## Crystals of space group R3 that contain oxygen compared by transverse speed of sound, lattice parameter a and elastic constant C33

The table below gives the transverse speed of sound, lattice parameter a and elastic constant C33 of 11 crystals of space group R3 that contain oxygen, calculated with PBEsol in the unnamed plane-wave code.

\begin{tabular}{lrrr}
\hline
crystal & transverse speed of sound (km/s) & a (Å) & C33 (GPa) \\
\hline
ScFeBi2O6 & 2.33 & 5.64 & 136.2 \\
SnSb2O6 & 1.85 & 5.63 & 137.9 \\
La4Y2O9 & 2.48 & 6.62 & 142.7 \\
Li7BiO6 & 3.47 & 5.62 & 151.0 \\
Li7NbO6 & 4.36 & 5.52 & 178.1 \\
Y3AlO6 & 3.69 & 5.52 & 179.2 \\
YAlIn2O6 & 3.41 & 5.41 & 195.8 \\
Sc2GaInO6 & 3.77 & 5.29 & 254.3 \\
Ni3SeO6 & 3.66 & 4.97 & 266.2 \\
MgZnGe2O6 & 3.80 & 4.97 & 270.6 \\
Al3InO6 & 4.76 & 4.96 & 355.3 \\
\hline
\end{tabular}

Of all the crystals listed, La4Y2O9 has the largest lattice parameter a (6.62 Å) and Al3InO6 the smallest (4.96 Å). Here elastic constant C33 and lattice parameter a tend to go in opposite directions: where the elastic constant C33 is higher, the lattice parameter a is mostly smaller.

La4Y2O9 and ScFeBi2O6 run against this: La4Y2O9 has the higher elastic constant C33 (142.7 GPa against 136.2 GPa), yet its lattice parameter a is larger (6.62 Å against 5.64 Å). Averaged over the 3 crystals that contain yttrium, the lattice parameter a is 5.85 Å, compared with 5.33 Å for the remaining ones.